**Tabulated density and volume per atom of crystals that contain arsenic**

The table below lists the density and volume per atom of 12 crystals that contain arsenic, as calculated with r2SCAN in the unnamed plane-wave code. The mean atomic mass listed in the table is obtained from the formula and not from the calculations.

| crystal | mean atomic mass (u) | density (g/cm³) | volume per atom (Å³) |
|---|---|---|---|
| B4AsN3 (Pmm2) | 20.02 | 4.4 | 7.61 |
| Ga2BAs3 (P3m1) | 62.50 | 5.3 | 19.71 |
| Ga3BAs4 (Cm) | 64.96 | 5.3 | 20.28 |
| InBAs2 (P-4m2) | 68.87 | 5.6 | 20.33 |
| Te3As2 (C2/m) | 106.53 | 5.7 | 30.81 |
| NbAs (zinc blende) | 83.91 | 5.8 | 24.23 |
| Ga4AsN3 (Pm) | 49.48 | 6.0 | 13.79 |
| SrCu2As2 (I4/mmm) | 72.91 | 6.4 | 18.96 |
| AsN (CsCl type) | 44.46 | 6.5 | 11.32 |
| Zn2As (cubic Laves) | 68.56 | 6.9 | 16.44 |
| NbAs2 (C2/m) | 80.92 | 7.4 | 18.21 |
| Lu2AsP (P4/mmm) | 113.96 | 8.6 | 21.95 |

The volume per atom ranges from 7.61 Å³ for B4AsN3 to 30.81 Å³ for Te3As2. A tendency is apparent: where the mean atomic mass is higher, the volume per atom is usually larger as well. This does not hold for NbAs2 and Ga3BAs4. The mean atomic mass is 80.92 u for NbAs2 and 64.96 u for Ga3BAs4, whereas the volume per atom is 18.21 Å³ for NbAs2 and 20.28 Å³ for Ga3BAs4, so that the volume per atom of NbAs2 is smaller. A mean volume per atom of 10.91 Å³ is obtained for the 3 crystals that contain nitrogen, against 21.21 Å³ for all others.